Films with (100) faces: mean nearest-neighbour distance, minimum direct gap and electron affinity

The 9 films with (100) faces in this table are compared by mean nearest-neighbour distance, minimum direct gap and electron affinity. The calculations used PBE and were run in VASP 6.6.1.

```
crystal           crystal structure   film  mean nearest-neighbour distance (Å)  minimum direct gap (eV)  electron affinity (eV)
SiO2(100)                    Pna2_1  5.1 Å                                 1.63                    5.600                    2.80
AlGaO3(100)                    C2/m  5.9 Å                                 1.86                    2.947                    3.88
GaAlN2(100)                  Pmn2_1  7.9 Å                                 1.87                    2.105                    3.61
GaInN2(100)                  Pmn2_1  6.8 Å                                 1.96                    0.907                    4.63
HfSnO4(100)                    C2/m  5.3 Å                                 2.05                    1.692                    4.48
Al2InAs2P(100)                 Imm2  4.1 Å                                 2.40                    1.954                    3.64
Cd4HgS5(100)                  I-4m2  4.2 Å                                 2.49                    1.795                    4.08
Sc2GeTe2Se2(100)               Imm2  8.6 Å                                 2.68                    0.637                    4.08
Hg5Te3Se2(100)                 Imm2  6.9 Å                                 2.73                    0.679                    4.43
```

Of the crystals listed, Hg5Te3Se2(100) has the largest mean nearest-neighbour distance, 2.73 Å, and SiO2(100) has the smallest, 1.63 Å. There is a general tendency for the mean nearest-neighbour distance to be smaller where the minimum direct gap is larger. Al2InAs2P(100) and GaInN2(100) run against this tendency. Although the minimum direct gap of Al2InAs2P(100) is larger, 1.954 eV as against 0.907 eV, its mean nearest-neighbour distance (2.40 Å) is larger than that of GaInN2(100) (1.96 Å).